**Point defects in crystals that contain selenium: calculated distance to the site's neighbours and change in volume per atom**

We calculated the distance to the site's neighbours and change in volume per atom of 14 point defects in crystals that contain selenium with PBE+D3(BJ) in the unnamed code. The table gives the values.

```
crystal      crystal structure                                                                defect  mean distance to neighbours (Å)  change in volume (%)
GaIn3Se4                    Cm   Pb-doped, +1% biaxial strain in the (10-10) plane, cell of 32 atoms                            2.861                  1.52
Ga3InTe2Se2               P3m1                                            Al-doped, cell of 32 atoms                            2.469                 -0.97
NbWTeSe3                  P3m1                                             I-doped, cell of 24 atoms                            2.810                  1.99
InSe                       R3m                                            As-doped, cell of 28 atoms                            2.617                 -0.52
Se                      P3_221                                                              5.56% Sb                            2.662                  0.32
Pt2TeSe2S                   Pm                                             P-doped, cell of 24 atoms                            2.442                 -1.18
WSeS                        Pm                                                                25% Bi                            2.926                  6.52
ZrHf2Se6                  C2/m                                            Te-doped, cell of 54 atoms                            2.866                  0.70
GaSe                     P-6m2                                                                25% Ge                            2.538                  3.26
Sb2TeSeS                  P2/m                                            Al-doped, cell of 40 atoms                            2.706                 -0.73
Ga2In2Se3S                P3m1                                             P-doped, cell of 32 atoms                            2.383                 -1.25
Pt2Se3S                   P3m1                                                               3.7% Sb                            2.630                  0.54
HfSeS                    P-3m1                                             I-doped, cell of 48 atoms                            2.922                  0.62
Mo2TeSe3                  P3m1  Bi-doped, −1.5% biaxial strain in the (0001) plane, cell of 24 atoms                            2.846                  1.94
```

- Of the crystals in the table, WSeS with 25% Bi had the largest change in volume per atom, at 6.52 %, and P-doped Ga2In2Se3S the smallest change in volume per atom, at -1.25 %.
- A larger distance to the site's neighbours tended to go with a larger change in volume per atom in this set.
- I-doped HfSeS did not follow this tendency. Its distance to the site's neighbours was larger than that of GaSe with 25% Ge (2.922 Å against 2.538 Å), yet its change in volume per atom was smaller, at 0.62 % against 3.26 %.
- A further deviation appeared when Te-doped ZrHf2Se6 was compared with I-doped NbWTeSe3. The change in volume per atom of Te-doped ZrHf2Se6 came out smaller (0.70 % against 1.99 %), although Te-doped ZrHf2Se6 had the larger distance to the site's neighbours (2.866 Å against 2.810 Å).
- Although their distance to the site's neighbours was almost equal, at 2.926 Å for WSeS with 25% Bi and 2.922 Å for I-doped HfSeS, the change in volume per atom differed clearly, with 6.52 % for WSeS with 25% Bi and 0.62 % for I-doped HfSeS.